**Crystals of space group P31m: Debye temperature and shear modulus**

The table holds 10 crystals of space group P31m. It lists their Debye temperature and shear modulus. MACE 0.3.16 was used to compute these with MACE-MPA-0. Mean atomic mass is taken from the formula. It is not part of the computed results.

| crystal | elastic Debye temperature (K) | mean atomic mass (u) | shear modulus (GPa) |
|---|---|---|---|
| Li3AlGa2O6 | 523.6 | 24 | 43.96 |
| Si9Ge2Sn | 446.4 | 43 | 46.38 |
| Al3GaIn2P6 | 392.4 | 47 | 38.56 |
| Si3GePb2C6 | 490.6 | 54 | 80.91 |
| Mg3Cd3SeS5 | 231.1 | 54 | 14.53 |
| Zn3Be3TeSe3S2 | 335.6 | 54 | 33.78 |
| Zn3Be3Te2Se3S | 301.1 | 62 | 30.43 |
| Si5Ge4Sn3 | 306.0 | 66 | 31.62 |
| Zn6Te5S | 221.2 | 89 | 21.39 |
| AlGa2In3Sb6 | 209.9 | 103 | 21.40 |

Of all crystals here, Si3GePb2C6 has the highest shear modulus. Its value is 80.91 GPa. The lowest shear modulus is that of Mg3Cd3SeS5, at 14.53 GPa. The Debye temperature mostly grows with the shear modulus. A few crystals may break this pattern. An exception: AlGa2In3Sb6 has a shear modulus of 21.40 GPa, above the 14.53 GPa of Mg3Cd3SeS5. Its Debye temperature, 209.9 K, is lower than the 231.1 K of Mg3Cd3SeS5. Among the crystals here, 3 contain germanium. For these, the shear modulus averages 52.97 GPa. For all others it averages 29.15 GPa.

Whether each of these crystals can be made remains open. Such calculations do not answer it. Some exist only on paper.